Crystals that contain boron: computed elastic constant C33, shear modulus and volume per atom

I calculated the elastic constant C33, shear modulus and volume per atom of 6 crystals that contain boron with PBEsol in VASP. The results are in the table.

```
crystal          C33 (GPa)  shear modulus (GPa)  volume per atom (Å³)
BSbO4 (I-4)           48.7                 20.6                 13.19
In2BSb3 (I-4m2)       86.6                 22.0                 28.39
Mg3BN3 (P4/mmm)      271.4                 51.6                 10.64
Mg2Ni3B (R-3m)       285.2                 82.4                 11.44
Al2BN3 (P3m1)        583.9                111.7                  9.00
TaB2 (P6_3/mmc)      666.0                243.4                  9.65
```

The volume per atom ranges from 9.00 Å³ for Al2BN3 to 28.39 Å³ for In2BSb3. In most cases, the crystal with the larger volume per atom has the lower shear modulus. In2BSb3 and BSbO4 go against this. The volume per atom of In2BSb3 is larger (28.39 Å³ against 13.19 Å³), but its shear modulus is higher (22.0 GPa against 20.6 GPa).